Table of distance to the site's neighbours, maximum gap near the Fermi level, substitution energy and change in volume per atom for point defects in crystals that contain sulfur

For 6 point defects in crystals that contain sulfur I give here the distance to the site's neighbours, maximum gap near the Fermi level, substitution energy and change in volume per atom. The values come from my own calculations with r2SCAN+D3(BJ), run in GPAW.

```
crystal  crystal structure                      defect  mean distance to neighbours (Å)  max. gap near the Fermi level (eV)  substitution energy (eV)  change in volume (%)
GaS               P6_3/mmc  Al-doped, cell of 32 atoms                           2.3376                                 1.9                    -0.531                  0.05
WS2               P6_3/mmc   V-doped, cell of 24 atoms                           2.3556                                 0.8                    -0.181                 -1.06
Ga2SeS                 R3m  As-doped, cell of 32 atoms                           2.3955                                 1.3                     1.931                 -0.36
GeSeS                 P3m1  Sb-doped, cell of 27 atoms                           2.5956                                 0.3                     0.191                  2.31
Ga3InS4               P3m1  Te-doped, cell of 32 atoms                           2.5977                                 1.6                     1.018                  3.04
Sn2SeS3               P3m1  As-doped, cell of 24 atoms                           2.7056                                 0.5                     1.789                 -0.10
```

Where one crystal has a higher substitution energy than another, its distance to the site's neighbours is usually larger too. As-doped Ga2SeS has a higher substitution energy than Te-doped Ga3InS4 (1.931 eV against 1.018 eV), yet its distance to the site's neighbours is smaller: 2.3955 Å against 2.5977 Å.

All defects here are neutral. Their energies refer to atoms exchanged with the pure elements.